Each row is one of 6 crystals of three elements, and the columns give its mean nearest-neighbour distance and band gap as calculated with SCAN+rVV10 using VASP 6.6.1.

```
crystal	structure	mean nearest-neighbour distance (Å)	band gap (eV)
ZrHfN2	R-3m	2.247	0.0
Mo3AsP2	P-62c	2.458	0.0
SiSnP2	I-42d	2.395	0.0
CaHfN2	I4_1/amd	2.205	0.4
Al3AsP2	P-4m2	2.384	1.6
GaInO3	Cmc2_1	1.914	2.0
```

SiSnP2 and Al3AsP2 have nearly the same mean nearest-neighbour distance (2.395 Å and 2.384 Å), but their band gap differs clearly: 0.0 eV against 1.6 eV. Compare the mean nearest-neighbour distance and band gap columns: a larger mean nearest-neighbour distance tends to go with a smaller band gap. One pair that goes against it is Al3AsP2 (mean nearest-neighbour distance 2.384 Å, band gap 1.6 eV) and ZrHfN2 (mean nearest-neighbour distance 2.247 Å, band gap 0.0 eV). Al3AsP2 has the larger mean nearest-neighbour distance, yet its band gap is larger.